### Outward shift of the neighbours and maximum shift of a host atom across point defects in crystals that contain nitrogen

Below you'll find 10 point defects in crystals that contain nitrogen with their outward shift of the neighbours and maximum shift of a host atom. These are calculated values. The method was PBEsol, run in Quantum ESPRESSO 7.5.

| crystal | crystal structure | defect | mean outward shift of neighbours (Å) | max. shift of a host atom (Å) |
|---|---|---|---|---|
| TaWMo2N4 | P3m1 | Mo-on-W antisite, cell of 32 atoms | 0.011 | 0.022 |
| Hf2TiN3 | P-3m1 | Hf-on-Ti antisite, cell of 24 atoms | 0.030 | 0.032 |
| GaAlN2 | P3m1 | Ga-on-Al antisite (site 1 of 2), cell of 32 atoms | 0.043 | 0.053 |
| ScInN2 | I4_1/amd | In-on-Sc antisite, cell of 32 atoms | 0.041 | 0.056 |
| AlGa2N3 | Imm2 | N vacancy (next to 2 Al and 2 Ga), cell of 29 atoms | -0.045 | 0.100 |
| Ti2BrN2F | – | N vacancy (site 2 of 2), sheet, cell of 23 atoms | 0.103 | 0.109 |
| HfTiN2 | P4/mmm | Ti vacancy, +2% biaxial strain in the (001) plane, cell of 31 atoms | 0.117 | 0.144 |
| InN | rock salt | In vacancy, cell of 31 atoms | 0.157 | 0.157 |
| AlBN2 | P3m1 | Al-on-B antisite, −1% biaxial strain in the (0001) plane, cell of 36 atoms | 0.205 | 0.207 |
| AlN | wurtzite | Al vacancy, cell of 35 atoms | 0.189 | 0.212 |

For outward shift of the neighbours, the Al-on-B antisite in AlBN2 is at the top with 0.205 Å. The N vacancy in AlGa2N3 is at the bottom with -0.045 Å. Crystals with a larger outward shift of the neighbours mostly have a larger maximum shift of a host atom as well. It is a tendency, not a strict rule. The Hf-on-Ti antisite in Hf2TiN3 and the N vacancy in AlGa2N3 go against this. The Hf-on-Ti antisite in Hf2TiN3 has the larger outward shift of the neighbours, 0.030 Å against -0.045 Å. Yet its maximum shift of a host atom is smaller, 0.032 Å against 0.100 Å.